Table of estimated Vickers hardness, formation energy and Debye temperature for crystals of three elements

Listed below are the estimated Vickers hardness, formation energy and Debye temperature of 9 crystals of three elements. The numbers come from calculations with PET-MAD-S 1.6+D3(BJ) as the method and UPET as the code.

\begin{tabular}{lrrrr}
\hline
crystal & structure & estimated Vickers hardness (GPa) & formation energy (eV/atom) & elastic Debye temperature (K) \\
\hline
Ga6As5P & P3m1 & 6 & -0.437 & 338 \\
Ga7InSb8 & P3m1 & 4 & -0.192 & 243 \\
Al4BSb5 & Imm2 & 5 & -0.035 & 307 \\
Si3Sn3N8 & P-6 & 10 & -0.501 & 516 \\
GaIn5Sb6 & P-4m2 & 3 & -0.199 & 206 \\
AlGa2As3 & P3m1 & 6 & -0.494 & 340 \\
Si3Ge3N8 & R3 & 20 & -0.723 & 805 \\
GaBN2 & P-4m2 & 27 & -0.724 & 936 \\
Al4GaSb5 & R3m & 4 & -0.222 & 263 \\
\hline
\end{tabular}

Of all crystals in the table, Al4BSb5 has the highest formation energy, at -0.035 eV/atom, and GaBN2 the lowest, at -0.724 eV/atom. Crystals with a higher formation energy tend to have a lower Debye temperature. The tendency does not hold for Al4BSb5 compared with GaIn5Sb6. With -0.035 eV/atom its formation energy is higher than the -0.199 eV/atom of GaIn5Sb6, while its Debye temperature of 307 K is higher than 206 K. A mean formation energy of -0.162 eV/atom is found for the 4 crystals that contain antimony, compared with -0.576 eV/atom for all others.